Table of band gaps for crystals that contain sulfur

The following entries cover 15 crystals that contain sulfur. Their band gaps are calculated values, obtained with TASK in VASP. All structures used here had first been relaxed with r2SCAN+D3(BJ). The column of mean atomic mass is fixed by the formula of each crystal and is not a computed result.

```
crystal,structure,band gap (eV),mean atomic mass (u)
Al2SeS,Cm,2.5,41
SnS2,P6_3mc,2.1,61
GaIn3S4,Cm,2.0,68
Sb2S3,Pnma,2.0,68
HfS2,CdI2 type,1.9,81
HfS2,R-3m,1.9,81
HfS2,Fd-3m,1.5,81
H2C9S2N2Cl2,P-1,1.4,16
WSeS,Cm,1.4,98
SnSeS,P3m1,1.3,77
WMoS4,Cm,1.1,68
SnS2,P6_3/mmc,0.8,61
Nb2Sn3S10,C2/m,0.3,58
TaMoS4,P-3m1,0.0,68
TaMoS4,P-6m2,0.0,68
```

Within this set, knowing the band gap of a crystal says little about its mean atomic mass. Among the entries, 3 crystals contain molybdenum. Their mean band gap is 0.4 eV, while that of the others is 1.6 eV.